Table of mean nearest-neighbour distance and formation energy for crystals that contain titanium

This table collects calculated mean nearest-neighbour distance and formation energy for 19 crystals that contain titanium, obtained with LDA in SIESTA.

| crystal | mean nearest-neighbour distance (Å) | formation energy (eV/atom) |
|---|---|---|
| Sr2HfTiO6 (P4/mmm) | 2.11 | −3.75 |
| Ti2SnPbO6 (P4/mmm) | 2.10 | −2.72 |
| TiGeO4 (P-4m2) | 1.86 | −2.57 |
| TiVN2 (P-3m1) | 2.07 | −1.92 |
| Ti3MoSi8 (C222) | 2.50 | −0.66 |
| Hf2TiSi6 (C222) | 2.59 | −0.61 |
| Ti3VSi4 (Pmmm) | 2.54 | −0.57 |
| TiTaSi3Ge (C2) | 2.54 | −0.56 |
| TiNi2PtSi4 (Pm) | 2.36 | −0.52 |
| TiTa2W2C5 (C2/m) | 2.14 | −0.51 |
| Ti5SiC6 (P31m) | 1.99 | −0.45 |
| TiW3Te3Se5 (P3m1) | 2.60 | −0.44 |
| TiPtTe4 (P2/m) | 2.72 | −0.41 |
| TiSnTe4 (Imma) | 2.79 | −0.37 |
| Zr2HfTi3Al2Ni (Amm2) | 2.64 | −0.28 |
| TiC (WC type) | 2.18 | −0.27 |
| TiZn2 (cubic Laves) | 2.59 | −0.27 |
| HfTiCuBi3 (Pmm2) | 2.87 | −0.05 |
| TiVW (Imma) | 2.65 | 0.02 |

The formation energy generally follows the mean nearest-neighbour distance: a larger mean nearest-neighbour distance mostly comes with a higher formation energy. Compare Ti3MoSi8 and Ti5SiC6: the mean nearest-neighbour distance is 2.50 Å for Ti3MoSi8 and 1.99 Å for Ti5SiC6, yet the formation energy of Ti3MoSi8, −0.66 eV/atom, is lower than that of Ti5SiC6, −0.45 eV/atom. The highest formation energy in the table belongs to TiVW (0.02 eV/atom), the lowest to Sr2HfTiO6 (−3.75 eV/atom). Almost the same mean nearest-neighbour distance (2.11 Å for Sr2HfTiO6, 2.14 Å for TiTa2W2C5) goes with a clearly different formation energy (−3.75 eV/atom against −0.51 eV/atom).